### Data for crystals that contain copper: calculated density, Young's modulus and transverse speed of sound

The following data cover 14 crystals that contain copper. For each, the table gives the density, Young's modulus and transverse speed of sound, calculated with SevenNet-l3i5 in SevenNet 0.13.0.

```json
[
  {"crystal": "Ba2CuSe3", "structure": "P-6", "density (g/cm³)": 4.00, "Young's modulus (GPa)": 7, "transverse speed of sound (km/s)": 0.750},
  {"crystal": "MgCuO2", "structure": "Cm", "density (g/cm³)": 4.19, "Young's modulus (GPa)": 58, "transverse speed of sound (km/s)": 2.212},
  {"crystal": "ZnCu2GeTe3Se", "structure": "P1", "density (g/cm³)": 5.69, "Young's modulus (GPa)": 50, "transverse speed of sound (km/s)": 1.812},
  {"crystal": "BaSrCuO3", "structure": "Imm2", "density (g/cm³)": 5.70, "Young's modulus (GPa)": 116, "transverse speed of sound (km/s)": 2.822},
  {"crystal": "Sr2NiCuSb2", "structure": "P-6m2", "density (g/cm³)": 5.79, "Young's modulus (GPa)": 60, "transverse speed of sound (km/s)": 1.988},
  {"crystal": "YCu", "structure": "CsCl type", "density (g/cm³)": 6.02, "Young's modulus (GPa)": 64, "transverse speed of sound (km/s)": 1.995},
  {"crystal": "Al2CuIr", "structure": "Cmmm", "density (g/cm³)": 7.86, "Young's modulus (GPa)": 141, "transverse speed of sound (km/s)": 2.601},
  {"crystal": "CoCu5Sn6", "structure": "R-3", "density (g/cm³)": 8.01, "Young's modulus (GPa)": 52, "transverse speed of sound (km/s)": 1.525},
  {"crystal": "Cu8Sb3As", "structure": "P4mm", "density (g/cm³)": 8.21, "Young's modulus (GPa)": 46, "transverse speed of sound (km/s)": 1.413},
  {"crystal": "CoCu7", "structure": "P-6m2", "density (g/cm³)": 8.89, "Young's modulus (GPa)": 143, "transverse speed of sound (km/s)": 2.418},
  {"crystal": "Co2Cu3", "structure": "R-3m", "density (g/cm³)": 8.90, "Young's modulus (GPa)": 132, "transverse speed of sound (km/s)": 2.321},
  {"crystal": "Co3Cu2", "structure": "C2/m", "density (g/cm³)": 9.15, "Young's modulus (GPa)": 211, "transverse speed of sound (km/s)": 2.918},
  {"crystal": "AlCu2Pt", "structure": "Cmmm", "density (g/cm³)": 10.66, "Young's modulus (GPa)": 123, "transverse speed of sound (km/s)": 2.052},
  {"crystal": "CuRu3", "structure": "P4/mmm", "density (g/cm³)": 11.23, "Young's modulus (GPa)": 243, "transverse speed of sound (km/s)": 2.818}
]
```

- As a rule, crystals with a higher density also have a higher Young's modulus, though the tendency is not strict.
- Compare Cu8Sb3As with BaSrCuO3: the density of Cu8Sb3As is higher (8.21 g/cm³ against 5.70 g/cm³), while its Young's modulus is lower (46 GPa against 116 GPa). This runs against the tendency.
- AlCu2Pt and CoCu7 likewise go against the tendency. Of the two, AlCu2Pt has the higher density (10.66 g/cm³, compared with 8.89 g/cm³ for CoCu7), and still its Young's modulus of 123 GPa is lower than the 143 GPa of CoCu7.
- The highest density in the table belongs to CuRu3 (11.23 g/cm³). The lowest density belongs to Ba2CuSe3 (4.00 g/cm³).